Crystals of the NiAs type that contain phosphorus: lattice parameter c and Fermi velocity

The calculations used LDA in VASP and cover 8 crystals of the NiAs type that contain phosphorus. For each, the table gives the lattice parameter c and Fermi velocity.

| crystal | c (Å) | mean Fermi velocity (×10⁵ m/s) |
|---|---|---|
| GaP | 6.02 | 7.744 |
| CoP | 4.78 | 5.285 |
| CrP | 5.91 | 3.656 |
| HfP | 6.34 | 4.994 |
| VP | 6.21 | 2.621 |
| TiP | 5.92 | 3.354 |
| MoP | 6.38 | 6.148 |
| NbP | 6.69 | 3.567 |

The lattice parameter c does not follow the Fermi velocity in any clear way here. The largest lattice parameter c in the table belongs to NbP, at 6.69 Å, and the smallest lattice parameter c to CoP, at 4.78 Å.